## Computed densities of states near the Fermi level of crystals that contain nitrogen

Below you will find densities of states near the Fermi level of 14 crystals that contain nitrogen. The numbers come from PBE calculations run in SIESTA. The geometries were taken as relaxed with r2SCAN, a different method from the one used for these results. Keep in mind that the mean atomic mass is taken from the formula rather than calculated.

| crystal | structure | mean atomic mass (u) | DOS within 0.2 eV of the Fermi level (states/eV per atom) |
|---|---|---|---|
| YSc2BN4 | I4/mmm | 30.7 | 0.033 |
| Ta4NbN5 | P-6m2 | 88.7 | 0.042 |
| TaNbN2 | Cm | 75.5 | 0.250 |
| In2SbN | R3m | 91.4 | 0.311 |
| ZrTaNb2N4 | Pmm2 | 64.3 | 0.355 |
| TaNbN | Cm | 96.0 | 0.370 |
| Nb3WC2N2 | Pm | 64.3 | 0.383 |
| HfTaNb2N4 | P4mm | 75.2 | 0.409 |
| Hf2Nb3C2N3 | Imm2 | 70.2 | 0.413 |
| ZrTaNb2N4 | P4mm | 64.3 | 0.423 |
| Hf3VN4 | Imm2 | 80.3 | 0.428 |
| TaWN2 | Cm | 98.2 | 0.513 |
| VRuCN | P3m1 | 44.5 | 0.519 |
| TaVCN | Pmm2 | 64.5 | 0.663 |

We could not find any clear link between mean atomic mass and density of states near the Fermi level in these results. ZrTaNb2N4 (Pmm2) and TaVCN have nearly the same mean atomic mass (64.3 u and 64.5 u), but their values for density of states near the Fermi level differ clearly: 0.355 states/eV per atom against 0.663 states/eV per atom.